# C/a ratios across crystals of the CdI2 type

Below are 11 crystals of the CdI2 type. The c/a ratios in the table come from PBE+D3(BJ) calculations run in the unnamed code. The calculations do not produce the mean atomic mass. It is taken from the formula.

```json
[
  {"crystal": "PtS2", "mean atomic mass (u)": 86.4, "c/a": 1.30},
  {"crystal": "ReTe2", "mean atomic mass (u)": 147.1, "c/a": 1.59},
  {"crystal": "TiSe2", "mean atomic mass (u)": 68.6, "c/a": 1.69},
  {"crystal": "SnSe2", "mean atomic mass (u)": 92.2, "c/a": 1.56},
  {"crystal": "TiS2", "mean atomic mass (u)": 37.3, "c/a": 1.64},
  {"crystal": "SiO2", "mean atomic mass (u)": 20.0, "c/a": 1.71},
  {"crystal": "GeI2", "mean atomic mass (u)": 108.8, "c/a": 1.62},
  {"crystal": "CeO2", "mean atomic mass (u)": 57.4, "c/a": 1.26},
  {"crystal": "ZrSe2", "mean atomic mass (u)": 83.1, "c/a": 1.61},
  {"crystal": "ZrS2", "mean atomic mass (u)": 51.8, "c/a": 1.57},
  {"crystal": "MgI2", "mean atomic mass (u)": 92.7, "c/a": 1.66}
]
```

The extremes of the c/a ratio are SiO2 at 1.71 and CeO2 at 1.26. For this set, knowing the c/a ratio tells you little about the mean atomic mass.